We calculated formation energy and minimum direct gap for 14 crystals that contain caesium with PBEsol. VASP 6.6.1 was used for all runs. The results are listed below.

| crystal | formation energy (eV/atom) | minimum direct gap (eV) |
|---|---|---|
| CsInI4 (Cmmm) | -0.96 | 1.07 |
| CsGeI3 (P4/mbm) | -1.02 | 0.30 |
| CsCuBr3 (C222_1) | -1.07 | 0.41 |
| CsInCl4 (R-3m) | -1.30 | 2.21 |
| CsRbPb2Br6 (P4/mmm) | -1.37 | 1.42 |
| CsRbGa2BrCl5 (Imm2) | -1.42 | 1.88 |
| CsRbTlBiCl6 (F-43m) | -1.43 | 1.74 |
| CsRbTiI3Br3 (C2) | -1.48 | 0.74 |
| Cs2SnBrCl5 (I4mm) | -1.56 | 2.19 |
| CsHClF (Ima2) | -1.86 | 5.20 |
| Cs3LuBr6 (Fm-3m) | -1.94 | 4.05 |
| CsRbBa2Cl6 (P4/mmm) | -2.23 | 4.54 |
| CsRbCa2Cl6 (P4/mmm) | -2.31 | 5.37 |
| CsLaTi2O6 (P4/mmm) | -3.06 | 1.68 |

Of all crystals listed, CsRbCa2Cl6 has the largest minimum direct gap (5.37 eV) and CsGeI3 the smallest (0.30 eV). The minimum direct gap and the formation energy tend to move in opposite directions in this table. CsInCl4 and CsRbTiI3Br3 go against this tendency. CsInCl4 has the larger minimum direct gap of the two (2.21 eV against 0.74 eV). Yet its formation energy is higher: -1.30 eV/atom against -1.48 eV/atom. CsHClF and CsLaTi2O6 also break the trend. The minimum direct gap is larger for CsHClF: 5.20 eV against 1.68 eV. The formation energy of CsHClF is nevertheless higher than that of CsLaTi2O6, at -1.86 eV/atom against -3.06 eV/atom. Splitting the table, the 3 crystals that contain iodine average 0.70 eV in minimum direct gap. The others average 2.79 eV.